Below are 18 point defects in crystals that contain tellurium. Their outward shift of the neighbours, maximum shift of a host atom and defect formation energy come from MACE-MPA-0 calculations run in MACE.

```
crystal,crystal structure,defect,mean outward shift of neighbours (Å),max. shift of a host atom (Å),defect formation energy (eV)
Mg2TeS,P3m1,"Mg vacancy (next to 1 S and 3 Te), cell of 35 atoms",-0.15,0.221,2.93
Tl2HgSiTe4,I-42m,"Hg vacancy, cell of 31 atoms",0.05,0.448,0.99
Mg4TeSe3,Cm,"Mg vacancy (site 2 of 4), cell of 31 atoms",-0.20,0.311,2.97
Ga6Te3SeS2,–,"Ga vacancy (next to 1 Ga and 3 Te), sheet, cell of 35 atoms",-0.31,1.424,1.63
Mg4TeSe2S,Cm,"S-on-Te antisite, cell of 32 atoms",-0.25,0.259,-0.96
HfTaTe2S2,–,"Hf vacancy, sheet, cell of 35 atoms",-0.08,0.269,3.46
Sc2GeTe4,I-4m2,"Sc vacancy (site 1 of 2), cell of 34 atoms",0.06,0.221,3.18
Zn3TeSeS,P3m1,"S vacancy, +0.75% biaxial strain in the (0001) plane, cell of 23 atoms",0.00,0.683,3.28
Mg2Zn4Te5Se,P3m1,"Zn-on-Mg antisite (site 1 of 2), cell of 36 atoms",-0.10,0.166,0.77
Zn3Be2Te3Se2,R3m,"Te-on-Se antisite (next to 4 Be), cell of 30 atoms",0.11,0.136,0.39
Sb2Te3,Immm,"Sb vacancy (site 2 of 2), cell of 29 atoms",0.08,0.157,-0.45
Zn4Te2SeS,P-42m,"Se vacancy, cell of 31 atoms",0.07,0.798,3.09
Cd3Te2Se,P6_3mc,"Cd vacancy (next to 4 Te), cell of 35 atoms",-0.25,0.286,1.78
Sn4Pb2Te3Se3,P2/m,"Se-on-Pb antisite (next to 4 Se and 2 Te), cell of 24 atoms",-0.04,0.436,1.62
Zr2TeSeS2,–,"S vacancy (site 1 of 2), sheet, cell of 35 atoms",0.42,0.457,2.78
SnTe,rock salt,"Sn vacancy, cell of 31 atoms",0.02,0.047,0.64
Mg2Cd2TeSe3,Pmm2,"Cd-on-Te antisite, cell of 32 atoms",-0.03,0.624,2.79
HgCdTe2,R3m,"Hg-on-Te antisite (next to 3 Cd and 1 Hg), cell of 28 atoms",-0.05,1.083,1.81
```

Knowing the outward shift of the neighbours of a crystal in this set says little about its maximum shift of a host atom. The outward shift of the neighbours is largest for the S vacancy in Zr2TeSeS2 (0.42 Å) and smallest for the Ga vacancy in Ga6Te3SeS2 (-0.31 Å). Each defect is neutral, and its energy assumes that atoms are exchanged with the pure elements.